**Formation energy and band gap of crystals of space group P-4m2 that contain oxygen**

The table listed the formation energy and band gap of 11 crystals of space group P-4m2 that contain oxygen, calculated with PBEsol in SIESTA 5.4.2. The mean atomic mass was not a calculated result. It followed directly from the chemical formula. The calculations did not settle whether each of these crystals can be made. Some of them exist only on paper.

| crystal | formation energy (eV/atom) | band gap (eV) | mean atomic mass (u) |
|---|---|---|---|
| Li4Ti2SiGeO10 | -2.5956 | 3.445 | 21.34 |
| Li4Ti2SiSnO10 | -2.5185 | 3.252 | 23.90 |
| ScNbO4 | -3.1544 | 1.765 | 33.64 |
| MgZn3O4 | -1.8364 | 1.308 | 35.56 |
| NiCuO2 | -0.7718 | 0.000 | 38.56 |
| HfWSi4Sn2O16 | -2.3784 | 0.000 | 40.34 |
| Y2Fe2S3O3 | -1.7359 | 0.000 | 43.37 |
| Zr2Hf2SiGe3O16 | -2.7777 | 4.328 | 43.39 |
| MgCd3O4 | -1.4673 | 0.227 | 53.19 |
| NiAuO2 | -0.3462 | 0.000 | 71.92 |
| MgHg3O4 | -0.9606 | 0.000 | 86.26 |

The table showed a tendency for crystals of higher formation energy to have a smaller band gap. An exception was MgCd3O4: its formation energy of -1.4673 eV/atom was higher than the -2.3784 eV/atom of HfWSi4Sn2O16, yet its band gap, 0.227 eV, was larger than that of HfWSi4Sn2O16, 0.000 eV. The band gap decreased at every step along MgZn3O4 1.308 eV, MgCd3O4 0.227 eV, MgHg3O4 0.000 eV, in which only one element changed, moving down its group. Divided into the 4 crystals that contain silicon and the remaining ones, the table gave mean values of band gap of 2.756 eV and 0.471 eV.